**Results for single layers: effective electron mass, band gap and effective hole mass**

Below are calculated values of effective electron mass, band gap and effective hole mass for 10 single layers. All calculations used LDA in CP2K 2026.2. Structural relaxation was done separately, with PBE+D3(BJ), prior to these calculations.

| crystal | electron mass (mₑ) | band gap (eV) | hole mass (mₑ) |
|---|---|---|---|
| CrSiTe3 | 0.607 | 0.5 | 0.3 |
| InBi2SbTe6 | 0.312 | 0.5 | 0.3 |
| Sb2Te3 | 0.117 | 0.8 | 0.5 |
| CuTe2Cl | 1.492 | 0.8 | 0.7 |
| ZnGa2S4 | 0.181 | 0.9 | 0.6 |
| In6TeSe4S | 0.174 | 1.4 | 0.3 |
| GaIn5Se5S | 0.173 | 1.5 | 3.2 |
| V2O5 | 2.310 | 2.0 | 3.7 |
| PbI2 | 0.254 | 2.4 | 1.0 |
| YCl3 | 1.995 | 4.8 | 2.8 |

Mean band gap: 0.8 eV for the 5 crystals that contain tellurium, 2.3 eV for the rest. As a rule, the effective hole mass is larger for the crystals whose band gap is larger. Compare In6TeSe4S and CuTe2Cl. The band gap is 1.4 eV for In6TeSe4S and 0.8 eV for CuTe2Cl, and the effective hole mass is 0.3 mₑ for In6TeSe4S and 0.7 mₑ for CuTe2Cl. The crystal with the larger band gap thus has the smaller effective hole mass, against the tendency. The comparison of PbI2 with GaIn5Se5S gives another exception. The values of band gap are 2.4 eV for PbI2 and 1.5 eV for GaIn5Se5S, and those of effective hole mass are 1.0 mₑ and 3.2 mₑ. The band gap of PbI2 is thus larger, while its effective hole mass is smaller.